## Band gaps of crystals of space group I4/mcm

For 8 crystals of space group I4/mcm, the table gives the band gaps that PW91 calculations in SIESTA 5.4.2 yield. The crystal structures come from an earlier relaxation with PBE. The formula alone fixes the mean atomic mass, so this column does not depend on the calculations.

| crystal | band gap (eV) | mean atomic mass (u) |
|---|---|---|
| W5Ge3 | 0.00 | 142 |
| KBa4Sb3O | 1.09 | 108 |
| FeSn2 | 0.00 | 98 |
| LuInO3 | 1.65 | 68 |
| V5Ge3 | 0.00 | 59 |
| LuGaO3 | 3.56 | 59 |
| LuAlO3 | 4.00 | 50 |
| SrZrO3 | 3.56 | 45 |

The band gap and the mean atomic mass tend to move in opposite directions: a larger band gap usually comes with a lower mean atomic mass. Compare KBa4Sb3O with V5Ge3: the band gap is 1.09 eV for KBa4Sb3O and 0.00 eV for V5Ge3, while the mean atomic mass is 108 u and 59 u. So the crystal with the larger band gap here has the higher mean atomic mass. The mean band gap is 2.77 eV among the 5 crystals that contain oxygen, compared with 0.00 eV among the others.